This section collects maximum atomic spin moment and band gap for 11 single layers. The values are results of r2SCAN+rVV10 calculations carried out with VASP. Structural relaxation had been done separately, with rev-vdW-DF2, prior to the calculations reported here.

```
crystal	max. spin moment of an atom (μB)	band gap (eV)
MnSnP2S6	4.38	1.65
MnOF	3.79	0.00
Cr2TeSe2	3.24	0.22
CrBr3	3.04	2.17
HfCrTe2S2	2.94	0.00
CrClO	2.91	1.51
CrPCl	2.72	1.19
CoH2O2	2.71	0.00
Ag2ReCl6	2.48	1.44
NiH2O2	1.69	1.81
VS2	1.03	0.48
```

At the upper end of the maximum atomic spin moment column stands MnSnP2S6 with 4.38 μB. At the lower end stands VS2 with 1.03 μB. Comparing the maximum atomic spin moment with the band gap across the table reveals no consistent pattern. Although CrPCl and CoH2O2 are very close in maximum atomic spin moment, at 2.72 μB and 2.71 μB, their values of the band gap, 1.19 eV and 0.00 eV, are clearly apart.